### Computed effective hole mass, effective electron mass, density and formation energy for crystals of four elements

For 10 crystals of four elements, the effective hole mass, effective electron mass, density and formation energy given in the table were obtained from r2SCAN calculations performed with VASP 6.6.1.

```
crystal      structure  hole mass (mₑ)  electron mass (mₑ)  density (g/cm³)  formation energy (eV/atom)
SrTi2PbO6        P-6m2            2.29                 0.9              6.0                     -2.7556
CsPbICl2        P4/mmm            0.19                 0.2              4.3                     -1.5889
Ca6Si2SO          C2/m            0.25                 0.3              2.3                     -1.3566
Na12Zn2SeS7       P3m1            0.85                 0.3              2.5                     -1.2533
Al2In4As5P        P3m1            0.17                 0.1              4.9                     -0.4432
CsPbBr2Cl       P4/mmm            0.19                 0.2              4.4                     -1.6441
ZrTiAl4O10        Amm2            1.12                 4.0              4.0                     -3.3838
AlGaCu2Se4         I-4            0.35                 0.1              5.2                     -0.6685
AlGa2SbAs2          Cm            0.15                 0.1              4.9                     -0.4047
Zn4TeSe2S           P1            0.32                 0.1              5.2                     -0.7721
```

In general, a larger effective electron mass goes along with a lower formation energy in this set. Not all pairs follow the trend. For Ca6Si2SO, the effective electron mass is larger than for CsPbBr2Cl (0.3 mₑ against 0.2 mₑ), while the formation energy of Ca6Si2SO (-1.3566 eV/atom) is higher than that of CsPbBr2Cl (-1.6441 eV/atom).